## Results for oxygen vacancies in crystals that contain oxygen: maximum shift of a host atom and gap between filled and empty levels

Listed are 10 oxygen vacancies in crystals that contain oxygen with their maximum shift of a host atom and gap between filled and empty levels, as calculated by PBEsol in VASP 6.6.1.

| crystal | crystal structure | defect | max. shift of a host atom (Å) | gap between filled and empty levels (eV) |
|---|---|---|---|---|
| CsPH2O4 | P2_1/m | O vacancy (site 1 of 3), cell of 31 atoms | 1.051 | 5.382 |
| HfSi3O8 | C2 | O vacancy (site 2 of 4), cell of 23 atoms | 0.590 | 4.805 |
| Si2GeO6 | C2 | O vacancy (site 2 of 3), cell of 35 atoms | 0.572 | 4.275 |
| MgZnAl4O8 | F-43m | O vacancy (next to 3 Al and 1 Mg), cell of 27 atoms | 0.189 | 2.366 |
| CaTeO4 | I4_1/a | O vacancy, cell of 23 atoms | 0.293 | 2.180 |
| Ta2Zn3O8 | C2/c | O vacancy (site 4 of 4), cell of 25 atoms | 0.559 | 1.839 |
| HfSn3O8 | C2/m | O vacancy (site 3 of 3), cell of 35 atoms | 0.313 | 1.687 |
| BaTiB2O6 | R-3 | O vacancy, cell of 29 atoms | 0.421 | 1.107 |
| Mg3Zn2CdO6 | Cm | O vacancy (site 1 of 6), cell of 23 atoms | 0.228 | 1.009 |
| YNbO4 | P2/c | O vacancy (4-fold site), cell of 23 atoms | 0.097 | 0.857 |

Crystals with a larger gap between filled and empty levels tend to have a larger maximum shift of a host atom as well, though not without exceptions. One departure from this is found for the O vacancy in MgZnAl4O8 compared with the O vacancy in BaTiB2O6. The gap between filled and empty levels is larger for the O vacancy in MgZnAl4O8 (2.366 eV against 1.107 eV), but the maximum shift of a host atom is smaller (0.189 Å against 0.421 Å). Of the crystals listed, the O vacancy in CsPH2O4 has the largest maximum shift of a host atom, at 1.051 Å, and the O vacancy in YNbO4 the smallest, at 0.097 Å.